**Minimum direct gaps across crystals that contain phosphorus**

The table below lists the minimum direct gaps of 9 crystals that contain phosphorus, calculated with optB86b-vdW in VASP. Atomic positions and cells were taken from a prior relaxation with PBE. Mean atomic masses are listed for reference. They follow from the formulas rather than from the calculations.

| crystal | minimum direct gap (eV) | mean atomic mass (u) |
|---|---|---|
| InP (zinc blende) | 0.388 | 72.9 |
| Pb2SbPO6 (Fm-3m) | 2.171 | 66.3 |
| Ga3As2P (P3m1) | 0.453 | 65.0 |
| Ba2SbPO6 (Fm-3m) | 2.553 | 52.3 |
| Al4SbAs2P (Cm) | 0.996 | 51.3 |
| PbSbPO6 (P312) | 2.850 | 50.7 |
| ZnGeP2 (I-42d) | 1.154 | 50.0 |
| Sr2SbPO6 (Fm-3m) | 3.083 | 42.4 |
| Ca2SbPO6 (Fm-3m) | 3.194 | 32.9 |

As a rule, though with exceptions, a crystal whose mean atomic mass is higher has a smaller minimum direct gap. Not every pair follows it, however. For Pb2SbPO6 the mean atomic mass is 66.3 u and for Al4SbAs2P it is 51.3 u, so Pb2SbPO6 has the higher mean atomic mass, but its minimum direct gap of 2.171 eV is larger than the 0.996 eV found for Al4SbAs2P. At 3.194 eV, the minimum direct gap of Ca2SbPO6 is the largest listed, whereas that of InP, at 0.388 eV, is the smallest. Although Al4SbAs2P and PbSbPO6 are almost equal in mean atomic mass (51.3 u and 50.7 u), they differ markedly in minimum direct gap (0.996 eV and 2.850 eV). Going down the group, the minimum direct gap falls without interruption, as the series Ca2SbPO6 3.194 eV, Sr2SbPO6 3.083 eV, Ba2SbPO6 2.553 eV shows.